This section reports the bulk modulus, mean nearest-neighbour distance and shear modulus of 9 crystals of three elements. The values were calculated with UPET 0.3.1, using PET-OMAD-S.

```
crystal   structure  bulk modulus (GPa)  mean nearest-neighbour distance (Å)  shear modulus (GPa)
Sr3PbSe4      Pm-3m               43.76                                 3.09                 25.3
GeSnPb4        P3m1               32.40                                 2.85                 10.1
LiAg2Si     Heusler               88.26                                 2.67                 32.2
GaAlSb2       I-42d               48.25                                 2.65                 28.1
ZrHfSi4         P-1              130.04                                 2.56                 92.8
Be2CdS3       I-4m2               79.33                                 2.18                 38.2
B4Sb3As       P-43m              106.31                                 2.17                 74.5
Ta3VN4        P-6m2              314.94                                 2.17                207.5
Lu2Si2O7       C2/m              141.06                                 1.74                 59.9
```

An inverse relation between bulk modulus and mean nearest-neighbour distance is observed: a higher bulk modulus mostly goes with a smaller mean nearest-neighbour distance. This does not hold for Sr3PbSe4 compared with GeSnPb4. With a higher bulk modulus, 43.76 GPa versus 32.40 GPa, Sr3PbSe4 nonetheless has a larger mean nearest-neighbour distance, 3.09 Å versus 2.85 Å. The smallest mean nearest-neighbour distance was calculated for Lu2Si2O7, 1.74 Å, whereas Sr3PbSe4 reaches the largest mean nearest-neighbour distance in the set, 3.09 Å.